Calculated maximum atomic spin moment and gap between filled and empty levels across point defects in crystals that contain silicon

For 12 point defects in crystals that contain silicon, we calculated maximum atomic spin moment and gap between filled and empty levels with PBEsol as implemented in VASP 6.6.1, and the results are collected below.

```
crystal     crystal structure                                                                 defect  max. spin moment of an atom (μB)  gap between filled and empty levels (eV)
HfSiO4                  F-43m                                             Ga-doped, cell of 24 atoms                             0.102                                      0.00
SiGeN2O                    Cc                                                               16.7% Ga                             0.118                                      0.00
Si3Ge3N8                   Pm                                                               6.25% Se                             0.211                                      0.00
LuScSi2O7                  C2                                             Ga-doped, cell of 44 atoms                             0.233                                      0.00
SiO2                       C2                                                                 25% Al                             0.289                                      0.00
Tl2SiF6                 Fm-3m                                           Tl vacancy, cell of 35 atoms                             0.429                                      0.03
SnSiO4                   Cmmm  Si vacancy, +0.8% biaxial strain in the (001) plane, cell of 23 atoms                             0.490                                      0.00
ScInSi2O7                  C2                                                                14.3% N                             0.499                                      0.53
FeSi                    P2_13                                           Fe vacancy, cell of 31 atoms                             0.518                                      0.00
Al2Ga2SiO8               C2/m                                           Al vacancy, cell of 25 atoms                             0.541                                      0.00
Li2SiO3                Cmc2_1                                    Li-on-Si antisite, cell of 36 atoms                             0.861                                      0.00
ZnSiO3                    R32                                             Fe-doped, cell of 40 atoms                             1.709                                      0.00
```

There is no obvious pattern linking the maximum atomic spin moment to the gap between filled and empty levels in these results. The Si vacancy in SnSiO4 and ScInSi2O7 with 14.3% N have nearly the same maximum atomic spin moment (0.490 μB and 0.499 μB), but clearly different gaps between filled and empty levels: 0.00 eV against 0.53 eV.